**The maximum zone-centre phonon frequency without LO shift, band gap, minimum optical phonon frequency and density of crystals of space group Pn-3m**

Using SIESTA 5.4.2, the maximum zone-centre phonon frequency without LO shift, band gap, minimum optical phonon frequency and density of 6 crystals of space group Pn-3m were calculated with WC. The results are set out in the table below.

| crystal | max. phonon at Γ, no LO shift (cm⁻¹) | band gap (eV) | min. optical phonon at Γ (cm⁻¹) | density (g/cm³) |
|---|---|---|---|---|
| Cu2O | 660.3 | 0.505 | 53.3 | 6.2 |
| Ag2O | 568.1 | 0.000 | 34.5 | 7.3 |
| Li2O | 745.0 | 2.626 | -26.2 | 1.4 |
| Na2O | 438.4 | 0.661 | -28.5 | 1.6 |
| Cu2S | 457.6 | 1.508 | -37.2 | 4.5 |
| In2O | 320.0 | 0.000 | -87.4 | 6.2 |

As a rule, though not always, the crystals whose band gap is larger are those whose density is lower. An exception is Cu2S: its band gap is larger than that of Na2O (1.508 eV against 0.661 eV), yet its density is higher (4.5 g/cm³ against 1.6 g/cm³).

Frequencies listed with a minus sign are imaginary frequencies. Where one appears, the structure is not stable in the form given.